## Distance to the site's neighbours, change in volume per atom and density of states near the Fermi level in a set of point defects in crystals that contain cobalt

The table below lists distance to the site's neighbours, change in volume per atom and density of states near the Fermi level for 6 point defects in crystals that contain cobalt, all calculated with LAK in VASP 6.6.1.

| crystal | crystal structure | defect | mean distance to neighbours (Å) | change in volume (%) | DOS within 0.4 eV of the Fermi level (states/eV per atom) |
|---|---|---|---|---|---|
| Ta2Co | I4/mcm | 25% Fe, −1% biaxial strain in the (001) plane | 2.60 | 0.760 | 0.91 |
| Ti3Co3SiGe2 | P-6 | 16.7% As | 2.55 | -0.265 | 0.69 |
| V2Co3Si4 | P-3m1 | 16.7% Pd | 2.51 | 3.409 | 0.51 |
| Co3NiSi8 | Pm-3m | 12.5% As | 2.36 | 2.686 | 0.24 |
| CoNi3Si8 | Pmmm | Cu-doped, cell of 24 atoms | 2.39 | 1.647 | 0.22 |
| CoNiSi4 | Pmmn | Pt-doped, cell of 24 atoms | 2.46 | 2.982 | 0.15 |

There is a tendency for distance to the site's neighbours and density of states near the Fermi level to rise together: where the distance to the site's neighbours is larger, the density of states near the Fermi level is usually higher too. Not every crystal follows the trend. For Pt-doped CoNiSi4 the distance to the site's neighbours is 2.46 Å, larger than the 2.36 Å of Co3NiSi8 with 12.5% As, and still its density of states near the Fermi level (0.15 states/eV per atom) is lower than that of Co3NiSi8 with 12.5% As (0.24 states/eV per atom). For the 3 entries that contain nickel, the mean density of states near the Fermi level comes to 0.20 states/eV per atom. The remaining crystals average 0.70 states/eV per atom.